# Density, mean nearest-neighbour distance and formation energy of crystals that contain titanium

The density, mean nearest-neighbour distance and formation energy of 13 crystals that contain titanium fill the table below. None of these numbers is measured. VASP computes them all with PBE.

```
crystal,density (g/cm³),mean nearest-neighbour distance (Å),formation energy (eV/atom)
Ti3Ir3Si2Ge (P-62m),10.424,2.51,-0.86
HfTi2PbO6 (P4/mmm),8.154,2.10,-2.36
TiZn2Pd (Heusler),8.004,2.68,-0.36
Ti4Ni4PtSi2Ge (Pm),7.466,2.43,-0.70
TiNi2PtSi4 (Pm),7.019,2.36,-0.43
Ti6Sn2B (P-62m),5.812,2.55,-0.42
La2Ti3ZnO10 (I-4m2),5.313,1.99,-3.03
KTi2BiO6 (Pmm2),5.230,2.00,-2.48
Ti4VC5 (R-3m),5.065,2.14,-0.82
SrTiO3 (I4/mcm),4.984,2.11,-3.16
Ti2VNiSi4 (Pm),4.734,2.40,-0.46
ZrTiS4 (P-4m2),3.775,2.49,-1.12
TiAl (R-3m),3.703,2.87,-0.19
```

Where the formation energy is higher, the mean nearest-neighbour distance tends to be larger too. With a formation energy of -0.43 eV/atom, TiNi2PtSi4 outranks Ti3Ir3Si2Ge at -0.86 eV/atom. Its mean nearest-neighbour distance, however, comes out smaller: 2.36 Å for TiNi2PtSi4 against 2.51 Å for Ti3Ir3Si2Ge. TiAl has the largest mean nearest-neighbour distance in the table, 2.87 Å, while La2Ti3ZnO10 has the smallest, 1.99 Å.